For 7 crystals of space group P3m1 that contain chlorine, we calculated the volume per atom, band gap and formation energy with LDA, using CP2K 2026.2, and gathered the results in the table. Unlike the other properties, the mean atomic mass needs no calculation beyond simple arithmetic, since it comes straight from the formula.

```
crystal  mean atomic mass (u)  volume per atom (Å³)  band gap (eV)  formation energy (eV/atom)
PN2Cl                   23.61                 10.77            0.0                       0.342
Bi2PCl                 121.10                 26.55            0.0                      -0.179
VAsCl                   53.77                 17.35            0.0                      -0.663
Ca2BiCl                 81.15                 32.80            0.9                      -1.527
Ca2SbCl                 59.34                 31.79            1.2                      -1.608
Ca2PCl                  36.65                 26.96            1.8                      -1.772
Ca2AsCl                 47.63                 28.19            1.6                      -1.780
```

There is a clear tendency here for a larger band gap to come with a lower formation energy. The trend does not hold for Ca2PCl and Ca2AsCl. With 1.8 eV against 1.6 eV, Ca2PCl is the one whose band gap is larger, but its formation energy is higher (-1.772 eV/atom against -1.780 eV/atom). The series Ca2PCl 1.8 eV, Ca2AsCl 1.6 eV, Ca2SbCl 1.2 eV, Ca2BiCl 0.9 eV changes just one element, moving down a group, and the band gap decreases at every step.